The table below gives the calculated Fermi velocity and density of states near the Fermi level of 8 crystals that contain silicon, obtained with PBE in Elk. All structures were relaxed with PBEsol before these calculations. The mean atomic mass column is derived from the formula and is not a result of the runs.

```
crystal                mean atomic mass (u)  mean Fermi velocity (×10⁵ m/s)  DOS within 0.2 eV of the Fermi level (states/eV per atom)
TiSi2 (fluorite)                       34.7                             3.4                                                       1.11
NiIrSi (half-Heusler)                  93.0                             3.6                                                       0.82
CaSi (Cmcm)                            34.1                             3.5                                                       0.45
Nb2SiC (P-6m2)                         56.5                             3.1                                                       0.43
ZrHfSiGe (Pmmm)                        92.6                             4.2                                                       0.42
SrSi (Cmcm)                            57.9                             3.6                                                       0.37
BaSi2 (CdI2 type)                      64.5                             5.9                                                       0.36
CoSi2 (fluorite)                       38.4                             7.6                                                       0.34
```

At the top end, CoSi2 reaches a Fermi velocity of 7.6 ×10⁵ m/s, and at the bottom end Nb2SiC has 3.1 ×10⁵ m/s. On the whole, the density of states near the Fermi level is lower where the Fermi velocity is higher. Not every pair fits. NiIrSi has a Fermi velocity of 3.6 ×10⁵ m/s and Nb2SiC one of 3.1 ×10⁵ m/s, yet the density of states near the Fermi level of NiIrSi (0.82 states/eV per atom) is higher than that of Nb2SiC (0.43 states/eV per atom).